## Point defects in crystals that contain germanium: change in volume per atom and distance to the site's neighbours

Here we compare 10 point defects in crystals that contain germanium by their change in volume per atom and distance to the site's neighbours. All values come from calculations with LDA in VASP 6.6.1.

```json
[
  {"crystal": "GeN2", "crystal structure": "Pa-3", "defect": "Se-doped, cell of 24 atoms", "change in volume (%)": 10.41, "mean distance to neighbours (Å)": 1.7784},
  {"crystal": "SiGeO4", "crystal structure": "I4_1md", "defect": "Sn-doped, cell of 36 atoms", "change in volume (%)": 2.71, "mean distance to neighbours (Å)": 1.9828},
  {"crystal": "Ti4AlGeC2", "crystal structure": "P-6m2", "defect": "In-doped, cell of 32 atoms", "change in volume (%)": 1.61, "mean distance to neighbours (Å)": 2.9141},
  {"crystal": "Ge2SnTe2Se", "crystal structure": "P3m1", "defect": "Sb-doped, cell of 24 atoms", "change in volume (%)": 1.24, "mean distance to neighbours (Å)": 3.0497},
  {"crystal": "Ge3Sn3N8", "crystal structure": "Pm", "defect": "In-doped, cell of 28 atoms", "change in volume (%)": 0.68, "mean distance to neighbours (Å)": 2.0576},
  {"crystal": "Si7Ge", "crystal structure": "R3m", "defect": "Al-doped, cell of 32 atoms", "change in volume (%)": 0.51, "mean distance to neighbours (Å)": 2.4049},
  {"crystal": "HfNbSiGeO8", "crystal structure": "I-4m2", "defect": "4.17% N", "change in volume (%)": -0.20, "mean distance to neighbours (Å)": 1.6700},
  {"crystal": "SiGe2C", "crystal structure": "R3m", "defect": "Ga-doped, cell of 28 atoms", "change in volume (%)": -0.32, "mean distance to neighbours (Å)": 2.3151},
  {"crystal": "Mg2Ge", "crystal structure": "antifluorite", "defect": "Ga-doped, cell of 48 atoms", "change in volume (%)": -0.36, "mean distance to neighbours (Å)": 2.6717},
  {"crystal": "Ge5Sn", "crystal structure": "P3m1", "defect": "In-doped, cell of 24 atoms", "change in volume (%)": -0.43, "mean distance to neighbours (Å)": 2.5586}
]
```

Of all entries, Se-doped GeN2 has the largest change in volume per atom, at 10.41 %, and In-doped Ge5Sn the smallest change in volume per atom, at -0.43 %. Knowing the change in volume per atom of a crystal in this table tells us little about its distance to the site's neighbours.